Table of band gap, ionisation energy and electron affinity for films that contain sulfur

The band gap, ionisation energy and electron affinity in this table were calculated for 10 films that contain sulfur with LAK. The calculations were run in VASP 6.6.1. The crystal structures had been relaxed with r2SCAN before these calculations.

```
crystal,crystal structure,film,band gap (eV),ionisation energy (eV),electron affinity (eV)
K2S(111),antifluorite,12.9 Å,2.4,3.4,0.99
Na4SeS(101),P4/mmm,11.5 Å,2.8,4.3,1.43
Li2S(11-20),P6_3/mmc,7.8 Å,3.7,5.4,1.64
Zn2BeTeS2(010),Imm2,7.8 Å,2.1,5.0,2.92
ZnS(110),zinc blende,3.9 Å,3.4,6.4,2.99
KSbS2(001),C2/c,8.8 Å,1.7,4.8,3.08
HgPbS2(11-20),R3m,8.2 Å,1.8,5.4,3.59
Na3SbS4(001),I-43m,17.8 Å,2.8,6.6,3.86
BiSI(010),Pnma,4.2 Å,2.7,6.7,3.93
MgHg2S3(11-20),P3m1,8.2 Å,1.8,6.2,4.37
```

Of all entries, K2S(111) has the lowest ionisation energy at 3.4 eV, and BiSI(010) the highest at 6.7 eV. Taken as a whole, the table shows a tendency for the electron affinity to be larger in crystals whose ionisation energy is higher. For Li2S(11-20) (ionisation energy 5.4 eV, electron affinity 1.64 eV) and KSbS2(001) (ionisation energy 4.8 eV, electron affinity 3.08 eV), the tendency fails: the higher ionisation energy belongs to Li2S(11-20), yet its electron affinity is smaller.